Using GPAW 26.7.0 at the r2SCAN level, we calculated the elastic constant C11, elastic constant C44, elastic constant C12 and volume per atom of 10 crystals with the rock-salt structure. The results are tabulated below.

```
crystal  C11 (GPa)  C44 (GPa)  C12 (GPa)  volume per atom (Å³)
AuBr          47.3        3.1      60.05                 24.02
AgBr          67.3        7.3      34.99                 24.28
YTe          167.2       10.6      16.53                 29.24
CdTe          93.4       20.6      35.01                 27.95
SrS          119.6       27.5      19.21                 27.61
CaSe         116.5       29.4      20.02                 26.23
TaSi         407.7       43.1      49.50                 16.94
YN           338.0      132.2      85.77                 14.62
HfC          535.0      189.0     109.50                 12.55
TaC          732.0      192.9     137.68                 11.13
```

Sorting the table by elastic constant C12 shows the volume per atom generally decreasing, with some exceptions. The tendency does not hold for CdTe and CaSe. The elastic constant C12 is 35.01 GPa for CdTe and 20.02 GPa for CaSe, while the volume per atom is 27.95 Å³ and 26.23 Å³ respectively, so the volume per atom of CdTe is larger. At 29.24 Å³, the volume per atom of YTe is the largest in the set. At the other end, TaC has a volume per atom of 11.13 Å³.